## Results for crystals of four elements: effective hole mass, mean nearest-neighbour distance and effective electron mass

The table lists the effective hole mass, mean nearest-neighbour distance and effective electron mass of 14 crystals of four elements, all calculated with PBEsol in GPAW.

```
crystal               hole mass (mₑ)  mean nearest-neighbour distance (Å)  electron mass (mₑ)
AlGaInAs3 (Pm)                 0.078                                 2.49                0.03
CsAuBr2Cl (Cm)                 0.104                                 2.69                0.11
Al3Ga3In2As8 (C2)              0.111                                 2.48                0.05
Cs2Pb2BrCl5 (I4/mmm)           0.162                                 3.05                0.22
NaLaMg4Sb4 (P2/m)              0.243                                 2.92                0.31
Al4SbAsP2 (Amm2)               0.260                                 2.43                0.28
Zn8TeSeS6 (Cm)                 0.345                                 2.34                0.15
Al5SbAs3P (Cm)                 0.351                                 2.45                0.32
SrAgTeF (P4/nmm)               0.414                                 2.68                0.21
BaAg2GeS4 (I-42m)              0.495                                 2.43                0.20
SiGe4SnN8 (R3m)                0.728                                 1.91                0.42
BaTi2SnO6 (Imm2)               0.850                                 1.99                0.87
Ba3ZrSn2O9 (P-3m1)             1.080                                 2.24                0.32
SrCaTi2O6 (P4mm)               1.359                                 2.04                0.59
```

The mean nearest-neighbour distance is largest for Cs2Pb2BrCl5 at 3.05 Å and smallest for SiGe4SnN8 at 1.91 Å. The mean nearest-neighbour distance and the effective hole mass tend to move in opposite directions. Where the mean nearest-neighbour distance is larger, the effective hole mass is mostly smaller. An exception appears between Cs2Pb2BrCl5 (mean nearest-neighbour distance 3.05 Å, effective hole mass 0.162 mₑ) and AlGaInAs3 (mean nearest-neighbour distance 2.49 Å, effective hole mass 0.078 mₑ). The mean nearest-neighbour distance is larger for Cs2Pb2BrCl5, but its effective hole mass is larger.